Crystals that contain germanium: density of states near the Fermi level, maximum atomic spin moment and degree of spin polarisation near the Fermi level

The table below lists the density of states near the Fermi level, maximum atomic spin moment and degree of spin polarisation near the Fermi level of 8 crystals that contain germanium. All values were calculated with PBE in CP2K.

| crystal | structure | DOS within 0.2 eV of the Fermi level (states/eV per atom) | max. spin moment of an atom (μB) | degree of spin polarisation (%) |
|---|---|---|---|---|
| Co2Ni2SiGe | P3m1 | 0.68 | 0.75 | 6.0 |
| TiCr2Ge6 | C222 | 0.38 | 1.79 | 10.1 |
| Fe3Ge | P6_3/mmc | 0.62 | 2.35 | 16.9 |
| FeGe | NiAs type | 0.45 | 1.91 | 23.9 |
| MnGe | P2_13 | 0.41 | 2.40 | 38.0 |
| Fe6SiGe | P4/mmm | 0.72 | 2.33 | 38.8 |
| FeGe | P6_3/mmc | 0.95 | 2.48 | 51.8 |
| CrGeTe2 | Pnnm | 0.26 | 4.33 | 97.6 |

Across the table, the maximum atomic spin moment did not follow the density of states near the Fermi level in any clear way. Splitting the table into the 4 crystals that contain iron and the rest gave a mean density of states near the Fermi level of 0.68 states/eV per atom for the first group and 0.43 states/eV per atom for the second.